## Table of computed electron affinity and minimum direct gap for films that contain indium

This table gives calculated values of the electron affinity and minimum direct gap for 11 films that contain indium. The calculations used r2SCAN and were carried out in VASP 6.6.1.

```
crystal           crystal structure    film  electron affinity (eV)  minimum direct gap (eV)
Al2Ga3InSb6(010)                 Cm  13.1 Å                    3.99                     1.01
InSb(11-20)                wurtzite   4.6 Å                    3.61                     1.61
Sc3In2N5(010)                  Immm   4.5 Å                    2.22                     1.81
InAgS2(110)                   I-42d   4.2 Å                    3.91                     2.55
GaInAg2Se4(100)                 I-4  15.0 Å                    5.23                     0.80
Ga2InSb3(100)                 I-4m2   8.8 Å                    3.98                     0.71
In4CdSb4S(11-20)                R3m   4.5 Å                    3.64                     1.69
Al2GaInN4(100)                  I-4   9.0 Å                    4.33                     0.81
InI(001)                       Cmcm   9.3 Å                    3.36                     2.08
AlInP2(11-20)                   R3m   9.9 Å                    4.26                     1.64
InAs(11-20)                wurtzite  10.7 Å                    4.11                     1.14
```

Of all the entries, GaInAg2Se4(100) shows the largest electron affinity (5.23 eV), while Sc3In2N5(010) shows the smallest electron affinity (2.22 eV). Crystals with a larger electron affinity generally have a smaller minimum direct gap, although the relation is not strict. A counterexample is provided by AlInP2(11-20) and Ga2InSb3(100). With an electron affinity of 4.26 eV, AlInP2(11-20) exceeds the 3.98 eV of Ga2InSb3(100) in this respect, yet its minimum direct gap is larger: 1.64 eV, as opposed to 0.71 eV for Ga2InSb3(100). In the comparison of InAgS2(110) with InSb(11-20), the expected relation is again not observed: InAgS2(110) shows the larger electron affinity (3.91 eV versus 3.61 eV), and yet its minimum direct gap of 2.55 eV is larger than the value of 1.61 eV for InSb(11-20).